# Point defects in crystals that contain calcium compared by change in volume per atom and substitution energy

Below are change in volume per atom and substitution energy for 12 point defects in crystals that contain calcium. All numbers come from PBE calculations run in VASP.

<table>
<tr><th>crystal</th><th>crystal structure</th><th>defect</th><th>change in volume (%)</th><th>substitution energy (eV)</th></tr>
<tr><td>CaNi2As2</td><td>I4/mmm</td><td>Si-doped, cell of 25 atoms</td><td>−0.914</td><td>−0.1</td></tr>
<tr><td>CaMg7Si4</td><td>P-43m</td><td>Bi-doped, cell of 24 atoms</td><td>2.514</td><td>1.3</td></tr>
<tr><td>CaLi3MnN3</td><td>R-3</td><td>Sb-doped, cell of 32 atoms</td><td>1.624</td><td>4.0</td></tr>
<tr><td>Ca2Mg3Si</td><td>R-3m</td><td>Al-doped, cell of 24 atoms</td><td>1.378</td><td>0.0</td></tr>
<tr><td>CaSnF6</td><td>R-3</td><td>In-doped, cell of 32 atoms</td><td>3.190</td><td>3.6</td></tr>
<tr><td>CaAl2</td><td>cubic Laves</td><td>Sn-doped, cell of 24 atoms</td><td>1.545</td><td>−0.1</td></tr>
<tr><td>CaS</td><td>zinc blende</td><td>Se-doped, cell of 32 atoms</td><td>0.820</td><td>0.3</td></tr>
<tr><td>Ca2Sn</td><td>Pnma</td><td>Y-doped, cell of 24 atoms</td><td>−1.170</td><td>0.3</td></tr>
<tr><td>CaAlSi</td><td>P-6m2</td><td>Sn-doped, cell of 24 atoms</td><td>2.406</td><td>0.3</td></tr>
<tr><td>CaAl2Si2</td><td>P-3m1</td><td>Pb-doped, cell of 30 atoms</td><td>2.363</td><td>1.5</td></tr>
<tr><td>CaCu2O3</td><td>Pmmn</td><td>Li-doped, cell of 24 atoms</td><td>−0.963</td><td>−2.1</td></tr>
<tr><td>CaCN2</td><td>R-3m</td><td>Ga-doped, cell of 32 atoms</td><td>2.914</td><td>4.3</td></tr>
</table>

At 4.3 eV, the substitution energy of Ga-doped CaCN2 is the highest in the set, while Li-doped CaCu2O3 sits at the bottom with −2.1 eV. Crystals with a larger change in volume per atom mostly have a higher substitution energy as well, though not in every case. Not every pair fits. Sn-doped CaAl2 has 1.545 % for the change in volume per atom and Y-doped Ca2Sn has −1.170 %, but the substitution energy of Sn-doped CaAl2 (−0.1 eV) is lower than that of Y-doped Ca2Sn (0.3 eV).

Neutral defects only. Atoms are exchanged with the pure elements in computing the energies.